For 8 point defects in crystals that contain zirconium, the table gives the outward shift of the neighbours, maximum gap near the Fermi level, maximum atomic spin moment and defect formation energy as calculated in the unnamed plane-wave code at the PBEsol level.

| crystal | crystal structure | defect | mean outward shift of neighbours (Å) | max. gap near the Fermi level (eV) | max. spin moment of an atom (μB) | defect formation energy (eV) |
|---|---|---|---|---|---|---|
| NaLaZr2O6 | Imm2 | La vacancy, cell of 39 atoms | 0.460 | 3.8 | 0.2 | 11.9 |
| ZrTi3O8 | P2/m | O vacancy (site 2 of 4), cell of 47 atoms | 0.299 | 2.2 | 0.2 | 4.7 |
| ZrO2 | P2_1/c | Zr vacancy, cell of 23 atoms | 0.218 | 3.3 | 0.7 | 16.7 |
| ZrHf2TiO8 | P-42m | Hf vacancy, cell of 47 atoms | 0.206 | 3.1 | 0.3 | 16.5 |
| ZrHf3O8 | P-4m2 | Hf vacancy (site 2 of 2), cell of 47 atoms | 0.098 | 3.6 | 0.6 | 16.6 |
| Ba3ZrHf2O9 | P4/mmm | Ba vacancy (site 1 of 2), cell of 29 atoms | 0.072 | 3.3 | 0.1 | 9.0 |
| ZrTiPb2O6 | Pmm2 | Ti-on-Pb antisite, cell of 30 atoms | −0.081 | 2.1 | 0.7 | −1.2 |
| ZrSi3Ge2N8 | Pm | N vacancy (site 1 of 8), cell of 41 atoms | −0.084 | 0.9 | 0.1 | 3.5 |

Compared pair by pair, the crystal whose defect formation energy is higher usually has the larger maximum gap near the Fermi level too. The Zr vacancy in ZrO2 and the La vacancy in NaLaZr2O6 run counter to this tendency. The defect formation energy of the Zr vacancy in ZrO2 (16.7 eV) exceeds that of the La vacancy in NaLaZr2O6 (11.9 eV), whereas the maximum gap near the Fermi level of the Zr vacancy in ZrO2 (3.3 eV) is smaller than that of the La vacancy in NaLaZr2O6 (3.8 eV).

The mean maximum gap near the Fermi level is 3.3 eV among the 3 crystals that contain hafnium and 2.5 eV among the rest. Of all entries, the La vacancy in NaLaZr2O6 has the largest maximum gap near the Fermi level (3.8 eV) and the N vacancy in ZrSi3Ge2N8 the smallest maximum gap near the Fermi level (0.9 eV). Each defect is neutral, and its energy is taken relative to the pure elements, with which atoms are exchanged.